Crystals of space group F222: calculated volume per atom and formation energy

Using SevenNet 0.13.0 with SevenNet-l3i5, volume per atom and formation energy were calculated for 9 crystals of space group F222. The table gives the results. No calculation lies behind the mean atomic mass. It is fixed by the composition in the formula.

| crystal | volume per atom (Å³) | mean atomic mass (u) | formation energy (eV/atom) |
|---|---|---|---|
| Cd2CuAuPb2 | 23.50 | 149.96 | -0.03 |
| GeSn | 24.00 | 95.67 | 0.16 |
| TiTaSi4 | 14.51 | 56.86 | -0.53 |
| NbAl4Mo | 15.80 | 49.46 | -0.30 |
| K4NbVAg2S8 | 28.15 | 48.28 | -1.00 |
| TiMoSi4 | 13.98 | 42.69 | -0.54 |
| TiNbSi4 | 14.50 | 42.19 | -0.57 |
| TiAl4Mo | 15.64 | 41.96 | -0.36 |
| TiVSi4 | 13.28 | 35.19 | -0.53 |

In general, volume per atom and mean atomic mass go up together here, with a few departures. K4NbVAg2S8 and Cd2CuAuPb2 go against this: K4NbVAg2S8 has the larger volume per atom (28.15 Å³ against 23.50 Å³), yet its mean atomic mass is lower, 48.28 u against 149.96 u. Compare TiAl4Mo with TiMoSi4 as well. The volume per atom of TiAl4Mo is larger (15.64 Å³ vs 13.98 Å³), while the mean atomic mass of TiAl4Mo is lower (41.96 u vs 42.69 u).